The table below lists the change in volume per atom and distance to the site's neighbours of 11 point defects in crystals that contain gallium. All values were calculated with rSCAN in VASP.

| crystal | crystal structure | defect | change in volume (%) | mean distance to neighbours (Å) |
|---|---|---|---|---|
| GaInSbP | P3m1 | 25% Si | −0.7 | 2.4789 |
| AlGaPN | R3m | 25% Mg | −0.4 | 1.9589 |
| GaInSe2 | P4/mmm | 25% Si | −0.4 | 2.7671 |
| Cr3Ga | Pm-3n | 25% Ge | 0.0 | 2.5379 |
| GaIn2Sb3 | I-4m2 | Cd-doped, cell of 30 atoms | 0.3 | 2.8224 |
| AlGaIn2As4 | R3m | Ge-doped, cell of 32 atoms | 0.9 | 2.5503 |
| Ga4InAs3P2 | R3m | 16.7% Bi | 3.8 | 2.6978 |
| Mg3GaInO6 | R3m | P-doped, cell of 33 atoms | 4.6 | 2.4145 |
| Ga5Pd | I4/mcm | In-doped, cell of 24 atoms | 4.7 | 2.8452 |
| Al6GaN7 | R3m | 16.7% Hg | 7.3 | 2.2727 |
| ScAlGaN3 | P3m1 | 16.7% S | 11.1 | 2.3608 |

The change in volume per atom ranges from −0.7 % for GaInSbP with 25% Si to 11.1 % for ScAlGaN3 with 16.7% S. Knowing the change in volume per atom of a crystal in this table says little about its distance to the site's neighbours. The 3 crystals that contain nitrogen have a mean change in volume per atom of 6.0 %. For the others, the mean is 1.6 %.